Crystals of three elements: c/a ratio, volume per atom and density

The table lists the c/a ratio, volume per atom and density of 6 crystals of three elements, calculated with PBE+D3(BJ) in the unnamed plane-wave code. The mean atomic mass is not a result of the calculations. It follows from the chemical formula.

| crystal | mean atomic mass (u) | c/a | volume per atom (Å³) | density (g/cm³) |
|---|---|---|---|---|
| Ge2Sb2Te5 (P-3m1) | 114 | 4.118 | 30.1 | 6.3 |
| CsV3Sb5 (P6/mmm) | 99 | 1.678 | 26.0 | 6.3 |
| GeSb2Te4 (R-3m) | 118 | 9.461 | 29.9 | 6.6 |
| GeSb4Te7 (P-3m1) | 121 | 5.495 | 30.6 | 6.6 |
| SnSb2Te4 (R-3m) | 125 | 9.423 | 31.4 | 6.6 |
| Ba2HfO4 (I4/mmm) | 74 | 3.219 | 16.7 | 7.3 |

The c/a ratio is largest for GeSb2Te4, at 9.461, and smallest for CsV3Sb5, at 1.678. A higher mean atomic mass tends to accompany a larger c/a ratio, though not in every case. Although CsV3Sb5 has a higher mean atomic mass than Ba2HfO4 (99 u and 74 u), its c/a ratio of 1.678 is smaller than the 3.219 of Ba2HfO4.